**Crystals of three elements compared by effective electron masses**

For 10 crystals of three elements, the table gives the effective electron masses that r2SCAN+D3(BJ) calculations in VASP yield. A relaxation with PBE precedes these calculations and supplies the structures. The formula alone fixes the mean atomic mass, so this column does not depend on the calculations.

| crystal | structure | electron mass (mₑ) | mean atomic mass (u) |
|---|---|---|---|
| Ga3AlN4 | R-3m | 0.3 | 36.5 |
| Bi2SeO2 | I4/mmm | 0.2 | 105.8 |
| Al2TeC | R3m | 0.3 | 48.4 |
| CsAuF2 | R-3m | 0.5 | 92.0 |
| RbAg3O2 | P-3m1 | 1.4 | 73.5 |
| Ga5As4P | R3m | 0.1 | 67.9 |
| CsCuF2 | R-3m | 0.5 | 58.6 |
| CsAgF2 | R-3m | 0.5 | 69.7 |
| Li4AgCl5 | R-3m | 0.8 | 31.3 |
| CsSrBr3 | Pnma | 0.4 | 92.0 |

Of all entries, RbAg3O2 has the largest effective electron mass, at 1.4 mₑ, and Ga5As4P the smallest effective electron mass, at 0.1 mₑ. Across the table, the mean atomic mass and the effective electron mass vary without any evident connection. The 3 crystals that contain silver have a mean effective electron mass of 0.9 mₑ, the others a mean of 0.3 mₑ.